This table covers 10 crystals of three elements. It shows band gap and Poisson's ratio. Each value is a PBEsol result from VASP 6.6.1.

```
crystal          structure  band gap (eV)  Poisson's ratio
Ca3SeS2              P-3m1            1.9           0.2245
Li4Cl3F              Pm-3m            5.7           0.2263
Al3Sb2As              Imm2            1.0           0.2724
Zr3HfO8              P-4m2            4.1           0.3294
SrWO3     cubic perovskite            0.0           0.3322
HgPbSe2             P4/mmm            0.0           0.3355
LuNi2Ge2            I4/mmm            0.0           0.3436
InCuPd2             I4/mmm            0.0           0.3532
Al3Sb2As              Cmcm            0.0           0.3576
Cu4BrCl3             P-43m            0.5           0.4128
```

Crystals with a higher Poisson's ratio mostly have a smaller band gap. The trend is not strict. Cu4BrCl3 goes against this. Its Poisson's ratio is higher than that of SrWO3, 0.4128 against 0.3322. Yet its band gap is larger: 0.5 eV against 0.0 eV.

Measured band gaps are usually larger than those calculated with PBEsol.